Films that contain silicon: mean nearest-neighbour distance, surface energy and work function

Each row gives mean nearest-neighbour distance, surface energy and work function for one of 11 films that contain silicon. The values come from PBEsol calculations in SIESTA 5.4.2.

| crystal | crystal structure | film | mean nearest-neighbour distance (Å) | surface energy (J/m²) | work function (eV) |
|---|---|---|---|---|---|
| SrZn2Si2(010) | Imm2 | 8.9 Å | 2.61 | 0.9 | 3.258 |
| SrAl2Si2(11-20) | P-3m1 | 6.3 Å | 2.62 | 1.0 | 3.619 |
| TiSi(010) | Cmmm | 4.1 Å | 2.62 | 1.4 | 3.464 |
| Pt2SiSn(100) | Pmn2_1 | 7.2 Å | 2.45 | 1.5 | 4.555 |
| CoNiSi4(100) | C2/m | 12.3 Å | 2.29 | 1.6 | 4.879 |
| PtSi(010) | Pnma | 10.8 Å | 2.39 | 1.8 | 4.888 |
| Ti2ZnSi(110) | Pmmm | 4.5 Å | 2.63 | 2.0 | 4.353 |
| TiSi2(001) | Cmcm | 5.4 Å | 2.49 | 2.0 | 4.360 |
| ZrTiSi2(100) | Pmn2_1 | 5.6 Å | 2.49 | 2.1 | 3.706 |
| AlCo2Si2(10-10) | P-3m1 | 10.2 Å | 2.27 | 2.7 | 4.627 |
| SiC(10-10) | NiAs type | 7.4 Å | 1.99 | 3.4 | 5.967 |

The largest work function is found for SiC(10-10), with 5.967 eV. The smallest is found for SrZn2Si2(010), with 3.258 eV. The mean nearest-neighbour distance and the work function tend to move in opposite directions in this table. Ti2ZnSi(110) and SrZn2Si2(010) go against this tendency. Ti2ZnSi(110) has the larger mean nearest-neighbour distance of the two (2.63 Å against 2.61 Å). Yet its work function is larger: 4.353 eV against 3.258 eV. The mean nearest-neighbour distance is 2.61 Å for SrZn2Si2(010) and 2.63 Å for Ti2ZnSi(110), almost equal. The work function, however, is 3.258 eV and 4.353 eV.